For 6 crystals that contain thorium, I calculated the Fermi velocity, mean nearest-neighbour distance and density of states near the Fermi level with r2SCAN+rVV10, using the unnamed code. The values are collected below.

```
crystal,structure,mean Fermi velocity (×10⁵ m/s),mean nearest-neighbour distance (Å),DOS within 0.2 eV of the Fermi level (states/eV per atom)
ThCu2,P6/mmm,4.373,2.690,0.63
ThSb,rock salt,6.406,3.175,0.69
ThAl2,P6/mmm,4.452,2.787,0.20
ThZn2,P6/mmm,3.592,2.790,0.98
ThNi2,P6/mmm,3.027,2.565,1.08
ThAu2,P6/mmm,5.415,2.912,0.54
```

ThNi2 shows the smallest mean nearest-neighbour distance (2.565 Å), and ThSb the largest (3.175 Å). Crystals with a higher Fermi velocity tend to have a larger mean nearest-neighbour distance as well, although the trend is not strict. This does not hold for ThCu2 and ThZn2. Although the Fermi velocity of ThCu2 is higher (4.373 ×10⁵ m/s compared with 3.592 ×10⁵ m/s), its mean nearest-neighbour distance is smaller (2.690 Å compared with 2.790 Å).